# Results for crystals that contain chlorine: volume per atom and density

Here are 17 crystals that contain chlorine with their volume per atom and density, calculated with SevenNet-l3i5+D3(BJ) using SevenNet.

\begin{tabular}{lrrr}
\hline
crystal & structure & volume per atom (Å³) & density (g/cm³) \\
\hline
Na2InH4ClO4 & P4/nmm & 13.14 & 2.8 \\
ZrNCl & R-3m & 17.38 & 4.5 \\
CuSbCl2F2 & Pmn2\_1 & 18.44 & 4.4 \\
LiBiSCl2 & Cmcm & 21.30 & 5.0 \\
MgCl2 & CdI2 type & 21.65 & 2.4 \\
MgCdCl4 & C2/m & 23.55 & 3.3 \\
ScVCl8 & P2 & 24.39 & 2.6 \\
CaCl2 & fluorite & 24.67 & 2.5 \\
K2CdCl2F2 & P4/mmm & 25.49 & 2.8 \\
Rb2PdCl6 & Fm-3m & 26.98 & 3.4 \\
CdCl2 & P-4m2 & 28.42 & 3.6 \\
Cd2AsCl & R3m & 29.06 & 4.8 \\
CsGeCl3 & R3m & 31.21 & 3.3 \\
Cd2Br3Cl & Fmm2 & 32.37 & 4.3 \\
Cs3NiCl5 & I4/mcm & 33.63 & 3.5 \\
Cs3ZnCl5 & I4/mcm & 34.08 & 3.5 \\
CsInCl4 & P4\_2/nmc & 37.81 & 2.9 \\
\hline
\end{tabular}

I can't see any clear relation between the volume per atom and the density in this table. The relation behind all this is simple: density equals mean atomic mass divided by volume per atom, and with u and Å³ the result times 1.6605 is in g/cm³.